### Density, volume per atom and lattice parameter c of crystals of space group Pnc2

Calculated with PBEsol in the unnamed plane-wave code: density, volume per atom and lattice parameter c for 12 crystals of space group Pnc2.

| crystal | density (g/cm³) | volume per atom (Å³) | c (Å) |
|---|---|---|---|
| Y4S3O3 | 4.1 | 20.30 | 6.26 |
| TiVO4 | 4.6 | 9.83 | 5.43 |
| ZrTiO4 | 5.0 | 11.22 | 5.59 |
| NbAlO4 | 5.1 | 10.07 | 5.44 |
| SnSiO4 | 6.0 | 9.78 | 5.40 |
| ScTaO4 | 7.0 | 11.54 | 5.66 |
| TiTaO4 | 7.4 | 10.99 | 5.62 |
| TaAlO4 | 7.5 | 10.10 | 5.46 |
| ZrHfO4 | 7.6 | 12.22 | 5.70 |
| NbMnC | 7.6 | 11.60 | 5.92 |
| TaVO4 | 7.6 | 10.73 | 5.58 |
| HfSnO4 | 8.3 | 12.04 | 5.69 |

Crystals with a larger lattice parameter c mostly have a larger volume per atom, with some exceptions. Compare TiTaO4 and ZrTiO4. TiTaO4 has a larger lattice parameter c (5.62 Å vs 5.59 Å), but its volume per atom is smaller: 10.99 Å³ vs 11.22 Å³.